## Computed electron affinity, ionisation energy and band gap in films that contain selenium

Here are the electron affinity, ionisation energy and band gap I got for 7 films that contain selenium. All values were calculated in GPAW 26.7.0 with revPBE+D3(BJ). The crystal structures had been relaxed with PBEsol before these calculations.

| crystal | crystal structure | film | electron affinity (eV) | ionisation energy (eV) | band gap (eV) |
|---|---|---|---|---|---|
| Bi2SeO2(101) | I4/mmm | 11.1 Å | 2.851 | 4.24 | 1.387 |
| Mg5Zn5Te4Se6(11-20) | – | 10 Å, Te at the surface | 3.247 | 5.65 | 2.402 |
| MgCdSe2(11-20) | R3m | 4.3 Å | 3.276 | 6.01 | 2.735 |
| Cd4Se3S(010) | Cm | 4.3 Å | 3.296 | 5.80 | 2.504 |
| Mg5Zn5Se6O4(11-20) | – | 10 Å, O at the surface | 3.354 | 5.23 | 1.880 |
| MgZnSe2(11-20) | – | 10 Å, Se at the surface | 3.414 | 5.86 | 2.449 |
| HgCdSe2(11-20) | P3m1 | 8.7 Å | 4.280 | 5.51 | 1.232 |

In terms of band gap, MgCdSe2(11-20) was at the top with 2.735 eV and HgCdSe2(11-20) at the bottom with 1.232 eV. Crystals with a higher ionisation energy mostly had a larger band gap as well. MgZnSe2(11-20) and Cd4Se3S(010) did not fit this. The ionisation energy of MgZnSe2(11-20) was higher (5.86 eV against 5.80 eV), but its band gap was smaller, 2.449 eV against 2.504 eV. For the 4 crystals that contain magnesium, the band gap averaged 2.366 eV, compared with 1.708 eV for the remaining ones.